## Table: mean nearest-neighbour distance and density of crystals of four elements

Below are 11 crystals of four elements. Their mean nearest-neighbour distance and density come from calculations with PBE+D3(BJ), run in GPAW 26.7.0.

| crystal | mean nearest-neighbour distance (Å) | density (g/cm³) |
|---|---|---|
| Al3B3As2N4 (P3m1) | 1.8498 | 3.5 |
| NbWMo2S8 (Pmm2) | 2.4091 | 5.7 |
| GaCuBr2Cl2 (Cm) | 2.4231 | 4.4 |
| ZnCd2SeS2 (P3m1) | 2.4716 | 5.0 |
| Re2Sn2SeS7 (P3m1) | 2.5030 | 6.3 |
| AlGaSbAs (P3m1) | 2.5186 | 4.7 |
| Pt3Te2Se3S (P3m1) | 2.5578 | 9.9 |
| WMoTeSe3 (P3m1) | 2.5642 | 8.6 |
| GaIn5Se5S (P3m1) | 2.6060 | 5.3 |
| HfTiTe2Se2 (Pm) | 2.6482 | 7.2 |
| TaSnTe2S2 (P-6m2) | 2.8790 | 7.4 |

TaSnTe2S2 has the largest mean nearest-neighbour distance in the table, 2.8790 Å. At the other end, Al3B3As2N4 has the smallest mean nearest-neighbour distance, 1.8498 Å. The mean nearest-neighbour distance and the density tend to move together. A crystal with a larger mean nearest-neighbour distance usually has a higher density as well. AlGaSbAs and NbWMo2S8 go against this tendency. AlGaSbAs has the larger mean nearest-neighbour distance of the two (2.5186 Å and 2.4091 Å), but its density of 4.7 g/cm³ is lower than that of NbWMo2S8, which is 5.7 g/cm³. A further exception comes from HfTiTe2Se2 and Pt3Te2Se3S. Here HfTiTe2Se2 has a larger mean nearest-neighbour distance of 2.6482 Å, while Pt3Te2Se3S has 2.5578 Å. Even so, the density of HfTiTe2Se2 is lower: 7.2 g/cm³ against 9.9 g/cm³. AlGaSbAs and Pt3Te2Se3S have nearly the same mean nearest-neighbour distance, 2.5186 Å and 2.5578 Å. Their values of density, however, differ clearly: 4.7 g/cm³ against 9.9 g/cm³.